The table below lists the change in volume per atom, distance to the site's neighbours and density of states near the Fermi level of 12 point defects in crystals that contain ruthenium, calculated with PBEsol in VASP.

| crystal | crystal structure | defect | change in volume (%) | mean distance to neighbours (Å) | DOS within 0.4 eV of the Fermi level (states/eV per atom) |
|---|---|---|---|---|---|
| Ru4Mo | P-6m2 | 12.5% Co | −1.82 | 2.617 | 0.98 |
| NbRu3 | P4/mmm | 16.7% Cu, −1.6% biaxial strain in the (001) plane | −1.60 | 2.695 | 0.95 |
| Ru6WMo | P-6m2 | Ni-doped, cell of 24 atoms | −0.83 | 2.676 | 0.91 |
| Ru | hcp | 4.17% Cu, +1.6% biaxial strain in the (0001) plane | −0.23 | 2.686 | 0.88 |
| Ti3CoCuRu | P4mm | W-doped, cell of 24 atoms | 0.09 | 2.790 | 0.96 |
| Al3NiRu2 | Cmmm | 12.5% Au, +0.75% biaxial strain in the (001) plane | 0.09 | 2.764 | 0.26 |
| NbAl2Ru | I-4m2 | 12.5% Zr | 1.07 | 2.839 | 0.47 |
| RhRu | P-3m1 | 25% Pt | 1.50 | 2.732 | 1.18 |
| Al3Ru2 | I4/mmm | Hg-doped, cell of 25 atoms | 2.13 | 2.842 | 0.32 |
| Al5Rh2Ru3 | C2/m | 20% Sn | 5.03 | 2.630 | 0.29 |
| Ru3PbO8 | C2/m | Bi-doped, cell of 24 atoms | 5.52 | 2.170 | 0.65 |
| Al2CoRu | R-3m | 25% Sn | 6.92 | 2.614 | 0.31 |

The change in volume per atom and the distance to the site's neighbours show no clear relation in this table.